### Computed Poisson's ratio and minimum direct gap of selected crystals of two elements

Using PBEsol in ABINIT, I worked out the Poisson's ratio and minimum direct gap for 6 crystals of two elements, and these calculated values make up the table below.

\begin{tabular}{lrr}
\hline
crystal & Poisson's ratio & minimum direct gap (eV) \\
\hline
Sc4C3 (R-3m) & 0.3517 & 0.18 \\
AlAs (zinc blende) & 0.2686 & 1.90 \\
GaAs (zinc blende) & 0.2423 & 0.41 \\
GeC (zinc blende) & 0.1808 & 3.33 \\
NaH (rock salt) & 0.1699 & 4.52 \\
BAs (zinc blende) & 0.1485 & 3.26 \\
\hline
\end{tabular}

Sc4C3 comes out with the highest Poisson's ratio in the table, 0.3517, whilst BAs has the lowest Poisson's ratio, 0.1485. Crystals whose minimum direct gap is larger mostly turn out to have a lower Poisson's ratio. AlAs and GaAs are a case where the tendency fails, since AlAs has the larger minimum direct gap (1.90 eV compared with 0.41 eV) but a Poisson's ratio that is higher (0.2686 compared with 0.2423). The series BAs 0.1485, AlAs 0.2686, GaAs 0.2423 replaces one element by the next one down the same group, and the Poisson's ratio shows no steady trend.